Computed ionisation energy and band gap of selected films with (110) faces

The following values of the ionisation energy and band gap refer to 11 films with (110) faces and were obtained from PBE calculations performed with VASP 6.6.1.

```
crystal,crystal structure,film,ionisation energy (eV),band gap (eV)
RbKCl2(110),P4/mmm,16.4 Å,6.06,4.76
SiO2(110),I-4,12.5 Å,8.11,3.71
ZrHfO4(110),I4_1/a,3.6 Å,6.21,3.71
Li2Se(110),antifluorite,12.8 Å,5.27,3.17
CsH(110),CsCl type,10.9 Å,2.85,2.05
GaP(110),–,"12 Å, P at the surface",5.32,1.20
In2AsP(110),–,"9 Å, P at the surface",5.10,0.82
Ge(110),Ia-3,"7.5 Å, H-capped",4.51,0.50
InSb(110),zinc blende,7.0 Å,4.60,0.33
Ga2SbP(110),–,"9 Å, P at the surface",4.87,0.32
Al2B5N7(110),–,"9 Å, Al at the surface",2.79,0.17
```

The largest band gap in the table belongs to RbKCl2(110) (4.76 eV), the smallest to Al2B5N7(110) (0.17 eV). For most pairs of crystals in the table, the one with the higher ionisation energy also has the larger band gap. One departure from this pattern concerns Ga2SbP(110) and CsH(110). The ionisation energy of Ga2SbP(110) is higher (4.87 eV against 2.85 eV), while its band gap is smaller (0.32 eV against 2.05 eV).